This exercise uses calculated data for 6 crystals of space group I-4. The table gives mean nearest-neighbour distance, formation energy and minimum direct gap, obtained with r2SCAN in VASP.

```
crystal     mean nearest-neighbour distance (Å)  formation energy (eV/atom)  minimum direct gap (eV)
ZrCuAgHgS4                                2.381                     -0.7390                      0.9
TiSnSe4                                   2.427                     -0.7067                      1.2
ZnCuAgSiS4                                2.239                     -0.6233                      1.6
Na2AlBSe4                                 2.327                     -0.9119                      3.4
ZnAl2S4                                   2.269                     -1.2122                      3.8
GeCO4                                     1.454                     -1.4040                      5.9
```

A tendency appears when we sort by the formation energy. As the formation energy becomes higher, the minimum direct gap mostly becomes smaller. ZnCuAgSiS4 and ZrCuAgHgS4 run against this tendency. Although ZnCuAgSiS4 has the higher formation energy (-0.6233 eV/atom, compared with -0.7390 eV/atom for ZrCuAgHgS4), its minimum direct gap of 1.6 eV is larger than the 0.9 eV of ZrCuAgHgS4. Of all the crystals, ZnCuAgSiS4 has the highest formation energy, with -0.6233 eV/atom. At the other end stands GeCO4, with -1.4040 eV/atom.